The following table contains the volume per atom and band gap of 13 crystals that contain germanium. All values are calculated, using TM in VASP.

| crystal | volume per atom (Å³) | band gap (eV) |
|---|---|---|
| Si3GeO8 (Cmmm) | 8.2 | 4.1 |
| GeSiO3 (cubic perovskite) | 9.2 | 2.4 |
| GeO2 (Pbcn) | 9.3 | 2.1 |
| SiGe2SnO8 (Immm) | 9.8 | 2.1 |
| Zr2SiGeO8 (I-4m2) | 11.4 | 4.7 |
| Hf3GeO8 (Immm) | 11.7 | 2.4 |
| CaGeO3 (R-3) | 11.7 | 3.9 |
| ZrGeO3 (cubic perovskite) | 13.9 | 1.4 |
| WSiGe (F222) | 14.1 | 0.0 |
| PtSiGe (half-Heusler) | 16.5 | 0.0 |
| CaCu2Ge2 (I4/mmm) | 16.8 | 0.0 |
| SiGe (zinc blende) | 21.0 | 0.5 |
| ZnGeAs2 (I-42d) | 22.2 | 0.6 |

There is a general tendency for the band gap to be smaller in crystals whose volume per atom is larger. CaGeO3 and GeO2 run against this tendency. CaGeO3 has the larger volume per atom of the two (11.7 Å³ against 9.3 Å³), yet its band gap is larger (3.9 eV against 2.1 eV). The volume per atom ranges from 8.2 Å³ for Si3GeO8 to 22.2 Å³ for ZnGeAs2. Taking the 8 crystals that contain oxygen as a group gives a mean volume per atom of 10.7 Å³, compared with 18.1 Å³ for the rest of the table.